### Overview of the calculated mean nearest-neighbour distance and minimum direct gap of films with (10-11) faces

The table reports mean nearest-neighbour distance and minimum direct gap for 6 films with (10-11) faces. These values were not measured but calculated, with r2SCAN+D3(BJ) in the unnamed plane-wave code.

\begin{tabular}{lrrrr}
\hline
crystal & crystal structure & film & mean nearest-neighbour distance (Å) & minimum direct gap (eV) \\
\hline
ZnGeO3(10-11) & R-3 & 12.4 Å & 1.8405 & 2.45 \\
LiNbO3(10-11) & R-3 & 17.3 Å & 1.9021 & 4.15 \\
Al2O3(10-11) & R-3c & 7.9 Å & 1.7644 & 4.68 \\
MgZn2N2(10-11) & P-3m1 & 5.1 Å & 2.0619 & 0.59 \\
Ca2SF2(10-11) & P-3m1 & 9.0 Å & 2.3005 & 1.41 \\
GaInO3(10-11) & R-3 & 8.6 Å & 1.9143 & 1.75 \\
\hline
\end{tabular}

The largest minimum direct gap in the table is found for Al2O3(10-11) (4.68 eV), and the smallest minimum direct gap for MgZn2N2(10-11) (0.59 eV). Crystals with a larger minimum direct gap tend to have a smaller mean nearest-neighbour distance. The tendency does not hold for LiNbO3(10-11) and ZnGeO3(10-11). With a minimum direct gap of 4.15 eV, LiNbO3(10-11) exceeds ZnGeO3(10-11) (2.45 eV), but its mean nearest-neighbour distance, 1.9021 Å, is larger than that of ZnGeO3(10-11), 1.8405 Å.